Substitution energy, distance to the site's neighbours and change in volume per atom across point defects in crystals that contain germanium

The table below lists 7 point defects in crystals that contain germanium with their substitution energy, distance to the site's neighbours and change in volume per atom, all calculated with PBEsol in CP2K.

| crystal | crystal structure | defect | substitution energy (eV) | mean distance to neighbours (Å) | change in volume (%) |
|---|---|---|---|---|---|
| Ge | P4_32_12 | Zn-doped, cell of 48 atoms | 1.05 | 2.53 | -0.757 |
| Pt3SiGe | Cmcm | Sn-doped, cell of 30 atoms | 0.52 | 2.70 | 1.276 |
| Si2Ge3Sn | P3m1 | As-doped, cell of 24 atoms | 0.48 | 2.51 | 0.385 |
| Si7Ge | P-4m2 | B-doped, −3% biaxial strain in the (001) plane, cell of 32 atoms | 0.40 | 2.06 | -1.298 |
| Si2GeSn | Pmm2 | Al-doped, cell of 24 atoms | 0.39 | 2.63 | 0.739 |
| SrLi2HfGe2 | P-62m | Bi-doped, cell of 36 atoms | -0.18 | 2.79 | 1.297 |
| Hf2Ge | I4/mcm | Si-doped, cell of 24 atoms | -0.34 | 2.76 | -0.553 |

Among these crystals, Bi-doped SrLi2HfGe2 has the largest change in volume per atom, at 1.297 %, and B-doped Si7Ge the smallest change in volume per atom, at -1.298 %. Crystals with a larger change in volume per atom mostly have a larger distance to the site's neighbours as well, although this is a tendency rather than a strict rule. Compare Al-doped Si2GeSn with Si-doped Hf2Ge. Although the change in volume per atom of Al-doped Si2GeSn (0.739 %) is larger than that of Si-doped Hf2Ge (-0.553 %), the distance to the site's neighbours of Al-doped Si2GeSn (2.63 Å) is smaller than that of Si-doped Hf2Ge (2.76 Å).

We treat the defects as neutral, and we take the pure elements as the reservoir for atoms that are added or removed.